**Surface energy and mean nearest-neighbour distance for a set of films that contain aluminium**

Below are 10 films that contain aluminium with their surface energy and mean nearest-neighbour distance, all computed with PET-MAD-S 1.6+D3(BJ) using UPET 0.3.1.

| crystal | crystal structure | film | surface energy (J/m²) | mean nearest-neighbour distance (Å) |
|---|---|---|---|---|
| LiAlO2(001) | P4_12_12 | 9.4 Å | 2.04 | 1.76 |
| Al2O3(100) | C2/m | 11.5 Å | 1.00 | 1.78 |
| YSc2Al2N5(100) | C2/m | 9.2 Å | 3.49 | 1.98 |
| AlGa3P2N2(010) | Cm | 7.0 Å | 1.10 | 1.99 |
| ScAlN2(110) | P4/mmm | 8.6 Å | 1.57 | 2.06 |
| Sc5AlN6(100) | C2/m | 13.4 Å | 1.67 | 2.15 |
| Al2SbP(11-20) | R3m | 4.1 Å | 0.66 | 2.38 |
| AlGaIn2P4(11-20) | P3m1 | 10.1 Å | 0.82 | 2.40 |
| Al4BSb5(100) | Imm2 | 4.2 Å | 0.68 | 2.46 |
| BaAl2Te4(100) | I422 | 8.5 Å | 0.29 | 2.75 |

On the whole, the mean nearest-neighbour distance is smaller for crystals whose surface energy is higher. The tendency fails for Sc5AlN6(100) compared with Al2O3(100). Its surface energy is higher (1.67 J/m² against 1.00 J/m²), but its mean nearest-neighbour distance is larger (2.15 Å against 1.78 Å).